The values in the table were not taken from experiment but calculated with PBE in VASP: they gave the density and lattice parameter a of 9 crystals with the cubic Laves structure that contain cadmium. We obtained the mean atomic mass from the formula of each crystal, not from the calculations.

```json
[
  {"crystal": "RbCd2", "density (g/cm³)": 5.00, "mean atomic mass (u)": 103.4, "a (Å)": 9.38},
  {"crystal": "Na2Cd", "density (g/cm³)": 2.84, "mean atomic mass (u)": 52.8, "a (Å)": 9.05},
  {"crystal": "Cd2H", "density (g/cm³)": 5.48, "mean atomic mass (u)": 75.3, "a (Å)": 8.18},
  {"crystal": "Cd2S", "density (g/cm³)": 6.46, "mean atomic mass (u)": 85.6, "a (Å)": 8.08},
  {"crystal": "CdGe2", "density (g/cm³)": 6.59, "mean atomic mass (u)": 85.9, "a (Å)": 8.04},
  {"crystal": "Ga2Cd", "density (g/cm³)": 6.54, "mean atomic mass (u)": 84.0, "a (Å)": 8.00},
  {"crystal": "Li2Cd", "density (g/cm³)": 3.92, "mean atomic mass (u)": 42.1, "a (Å)": 7.54},
  {"crystal": "CdRe2", "density (g/cm³)": 15.40, "mean atomic mass (u)": 161.6, "a (Å)": 7.48},
  {"crystal": "CdCo2", "density (g/cm³)": 9.19, "mean atomic mass (u)": 76.8, "a (Å)": 6.93}
]
```

Reading down the column, we found the largest lattice parameter a for RbCd2 (9.38 Å) and the smallest lattice parameter a for CdCo2 (6.93 Å). Crystals with a larger lattice parameter a mostly had a lower density, though the tendency was not strict. For Cd2S compared with Li2Cd, the tendency was reversed. The lattice parameter a was 8.08 Å against 7.54 Å, while the density was 6.46 g/cm³ against 3.92 g/cm³, so Cd2S had the larger lattice parameter a and still the higher density. The crystals Li2Cd and CdRe2 had nearly the same lattice parameter a, 7.54 Å and 7.48 Å, but clearly different densities, 3.92 g/cm³ and 15.40 g/cm³.